Computed densities of states near the Fermi level of selected crystals that contain lead

Using PW91 as implemented in FLEUR, the densities of states near the Fermi level of 9 crystals that contain lead were calculated. The results are shown below. The calculations start from structures that had been relaxed beforehand with r2SCAN. The mean atomic mass is not a result of the calculations but follows directly from the formula.

| crystal | structure | DOS within 0.2 eV of the Fermi level (states/eV per atom) | mean atomic mass (u) |
|---|---|---|---|
| GePb | zinc blende | 0.17 | 139.91 |
| HgPbTe2 | R-3m | 0.35 | 165.75 |
| CuPbTe2 | P4/mmm | 0.66 | 131.49 |
| GaPt6Pb | P4/mmm | 0.51 | 180.93 |
| CuPbS2 | P4/mmm | 0.57 | 83.72 |
| CuPbSe2 | P4/mmm | 0.60 | 107.17 |
| TiPbS3 | cubic perovskite | 0.30 | 70.25 |
| Sc3PbB | Pm-3m | 0.27 | 70.58 |
| Zn2PbSbP | P4mm | 0.37 | 98.14 |

Of all entries, GePb has the lowest density of states near the Fermi level at 0.17 states/eV per atom, and CuPbTe2 the highest at 0.66 states/eV per atom. No clear connection between the density of states near the Fermi level and the mean atomic mass can be seen among these crystals.